Calculations with vdW-DF-cx in VASP supplied the band gaps shown below for 9 crystals that contain sulfur. Structural relaxation had been carried out earlier with r2SCAN. The mean atomic mass requires no calculation beyond the formula itself.

```
crystal      structure  band gap (eV)  mean atomic mass (u)
Ag2S              Cmcm           1.15                  82.6
MgZnS2           I-42d           2.74                  38.5
ZnBeS2           I-42d           3.11                  34.6
Hg6TeS5             C2           0.00                 124.3
In4TeSe2S           Cm           0.38                  97.1
HgS        zinc blende           0.00                 116.3
Ge2Sb2S5            Cm           0.22                  61.0
Cd6TeS5             C2           0.75                  80.2
BaZrS3            Pnma           0.73                  64.9
```

There is a general tendency for the mean atomic mass to be lower in crystals with a larger band gap. Compared with Ge2Sb2S5, Ag2S has the larger band gap (1.15 eV against 0.22 eV) and yet the higher mean atomic mass (82.6 u against 61.0 u).